Crystals of three elements: effective hole mass, minimum direct gap and effective electron mass

We calculated effective hole mass, minimum direct gap and effective electron mass for 11 crystals of three elements. The method was PBEsol. The program was GPAW with local orbitals. The results are listed below. Before these calculations, all structures had been relaxed with r2SCAN.

```
crystal   structure  hole mass (mₑ)  minimum direct gap (eV)  electron mass (mₑ)
Be2SeS        I-42d           0.557                    4.387                0.24
Li2HCl         R-3m           0.751                    3.965                0.42
Be4Te3Se      P-4m2           0.295                    3.150                0.29
InAsS4          I-4           0.943                    2.230                0.92
SiGe3O8        C2/m           1.243                    2.128                0.29
TlPbI3         Cmcm           0.754                    2.033                0.33
NaInS2        I-42d           0.639                    1.950                0.30
NaInSe2       I-42d           0.498                    1.410                0.21
TiSnO3         I4/m           0.714                    1.205                0.98
Zn5Te4Se         Cm           0.193                    1.047                0.08
ZnHgS2           Cm           0.161                    0.407                0.06
```

A larger effective electron mass tends to go with a larger effective hole mass. TiSnO3 and SiGe3O8 are one exception to this. The effective electron mass of TiSnO3 is larger (0.98 mₑ against 0.29 mₑ). Its effective hole mass is smaller (0.714 mₑ against 1.243 mₑ).